## Computed maximum atomic spin moment and gap between filled and empty levels for a set of germanium-doped crystals

The table below collects the maximum atomic spin moment and gap between filled and empty levels for 6 germanium-doped crystals. Every value comes from a rev-vdW-DF2 calculation carried out in VASP 6.6.1.

| crystal | crystal structure | defect | max. spin moment of an atom (μB) | gap between filled and empty levels (eV) |
|---|---|---|---|---|
| MnPS3 | C2/m | Ge-doped, cell of 30 atoms | 4.173 | 0.833 |
| BN | P-6m2 | Ge-doped, cell of 36 atoms | 0.307 | 0.583 |
| Bi2SeO5 | Aem2 | Ge-doped, cell of 32 atoms | 0.327 | 0.488 |
| CrSiTe3 | R-3 | Ge-doped, cell of 30 atoms | 3.027 | 0.302 |
| BiIO | P4/nmm | Ge-doped, cell of 24 atoms | 0.288 | 0.258 |
| AlB3N4 | Pm | Ge-doped, cell of 32 atoms | 0.233 | 0.128 |

The maximum atomic spin moment ranges from 0.233 μB for Ge-doped AlB3N4 up to 4.173 μB for Ge-doped MnPS3. Looking at the gap between filled and empty levels and the maximum atomic spin moment side by side, the two tend to increase together: a larger gap between filled and empty levels mostly comes with a larger maximum atomic spin moment. One departure from this trend is Ge-doped BN: its gap between filled and empty levels of 0.583 eV is larger than that of Ge-doped CrSiTe3 (0.302 eV), yet its maximum atomic spin moment, 0.307 μB, is smaller than the 3.027 μB of Ge-doped CrSiTe3.